This table holds calculated mean nearest-neighbour distance, effective hole mass and band gap for 6 crystals of space group R-3m that contain selenium. The method was PBE, run in CP2K.

```
crystal	mean nearest-neighbour distance (Å)	hole mass (mₑ)	band gap (eV)
MgPb3Se4	3.01	0.15	0.38
CaPb3Se2S2	3.01	0.19	0.73
SrPb3Se2S2	3.06	0.22	0.81
MgPbSe2	2.89	0.27	0.90
CsPt2Se3	2.68	1.13	1.03
Li3AgSe2	2.56	0.59	1.43
```

Crystals with a larger band gap tend to have a larger effective hole mass as well. The rule is not strict. Li3AgSe2 is an exception. Its band gap is larger than that of CsPt2Se3 (1.43 eV against 1.03 eV). Yet its effective hole mass is smaller: 0.59 mₑ against 1.13 mₑ.